For 10 crystals that contain chlorine, the volume per atom, formation energy, band gap and density were calculated with PBEsol using GPAW 26.7.0 and are given below.

```
crystal           structure  volume per atom (Å³)  formation energy (eV/atom)  band gap (eV)  density (g/cm³)
Au2ICl                 P3m1                  29.4                        0.08          0.000            7.863
Zn4Cd2Hg2P4Br3Cl       Fmm2                  25.4                       −0.39          1.207            5.259
CdPtCl6                 R-3                  22.3                       −0.71          1.345            4.834
BaMgBiCl             P4/nmm                  35.3                       −1.11          0.000            4.777
Cs2Sn2Br5Cl          Pmc2_1                  35.1                       −1.38          2.284            4.442
MnIn2CdCl6               R3                  27.5                       −0.95          1.726            3.676
CsAlBr2Cl2              R3m                  29.7                       −1.30          0.799            3.642
Rb2LiRhCl6            P-3m1                  24.8                       −1.52          1.599            3.308
K2SnCl6              P2_1/c                  27.7                       −1.55          2.840            2.725
Rb3CrCl6             I4/mmm                  32.7                       −1.63          1.502            2.645
```

- Among these crystals, the density is highest for Au2ICl, at 7.863 g/cm³, and lowest for Rb3CrCl6, at 2.645 g/cm³.
- As a tendency, the density is higher for the crystals with a higher formation energy.
- MnIn2CdCl6 and BaMgBiCl run against this tendency. The formation energy is −0.95 eV/atom for MnIn2CdCl6 and −1.11 eV/atom for BaMgBiCl, but the density of MnIn2CdCl6, 3.676 g/cm³, is lower than that of BaMgBiCl, 4.777 g/cm³.